For a first look at point defects in crystals that contain indium, the table shows the outward shift of the neighbours, defect formation energy and maximum shift of a host atom of 18 of them, as calculated with PET-OMat-S in UPET 0.3.1.

| crystal | crystal structure | defect | mean outward shift of neighbours (Å) | defect formation energy (eV) | max. shift of a host atom (Å) |
|---|---|---|---|---|---|
| InAs | wurtzite | As-on-In antisite, cell of 36 atoms | −0.04 | 0.9 | 0.047 |
| In2AsP | P3m1 | P vacancy (site 2 of 2), cell of 31 atoms | −0.10 | 2.1 | 0.229 |
| GaInN2 | P3m1 | N vacancy (next to 1 Ga and 3 In), cell of 31 atoms | −0.05 | 1.1 | 0.192 |
| KInTe2 | I4/mcm | Te vacancy, cell of 31 atoms | −0.24 | 1.8 | 0.354 |
| Al2InN3 | P3m1 | N vacancy (site 3 of 6), cell of 47 atoms | 0.02 | 0.7 | 0.461 |
| MnInNi2 | Heusler | Ni-on-Mn antisite, cell of 32 atoms | 0.00 | 0.4 | 0.027 |
| AlInAs2 | Pmn2_1 | Al vacancy, cell of 31 atoms | −0.22 | 3.6 | 0.477 |
| GaIn3N4 | Pm | N vacancy (site 3 of 8), cell of 31 atoms | 0.05 | 1.8 | 0.303 |
| Ga4In2Sb5P | Pm | P-on-Ga antisite (site 4 of 4), cell of 24 atoms | −0.01 | 1.6 | 0.102 |
| GaInP2 | R3m | P-on-In antisite, cell of 28 atoms | −0.13 | 1.6 | 0.256 |
| Y3ScAl4In4N12 | P3m1 | Y-on-In antisite (site 1 of 2), cell of 24 atoms | 0.03 | −4.0 | 0.100 |
| AlGa2InO6 | R3 | Al-on-Ga antisite (site 1 of 2), cell of 40 atoms | −0.06 | −2.8 | 0.072 |
| Sc3InN4 | Pmmm | N vacancy (site 3 of 3), cell of 31 atoms | −0.01 | 2.2 | 0.229 |
| AlGaIn2Sb4 | P3m1 | In vacancy (site 2 of 2), cell of 31 atoms | −0.38 | 2.0 | 0.410 |
| Al3In2Sb5 | R3m | In-on-Al antisite (site 1 of 3), cell of 30 atoms | 0.12 | 0.0 | 0.146 |
| BaSrIn4As4 | P-3m1 | As vacancy (site 2 of 2), cell of 29 atoms | −0.30 | 2.1 | 0.303 |
| In6SbAs2P3 | P-4m2 | In vacancy (site 2 of 3), cell of 23 atoms | −0.49 | 2.2 | 1.202 |
| Ga3InN4 | P6_3mc | Ga-on-In antisite, cell of 48 atoms | −0.15 | −1.1 | 0.154 |

The maximum shift of a host atom runs from 0.027 Å for the Ni-on-Mn antisite in MnInNi2 up to 1.202 Å for the In vacancy in In6SbAs2P3. There is a tendency here: a larger maximum shift of a host atom usually goes along with a higher defect formation energy. The trend is not followed by the N vacancy in Al2InN3 and the P vacancy in In2AsP. The maximum shift of a host atom of the N vacancy in Al2InN3 is larger (0.461 Å, against 0.229 Å for the P vacancy in In2AsP), while the defect formation energy of the N vacancy in Al2InN3, at 0.7 eV, is lower than the 2.1 eV of the P vacancy in In2AsP. Averaged over the 4 crystals that contain antimony, the maximum shift of a host atom is 0.465 Å. Over all the others, it is 0.229 Å. For these defect energies, the defects are neutral and the atoms are exchanged with the pure elements.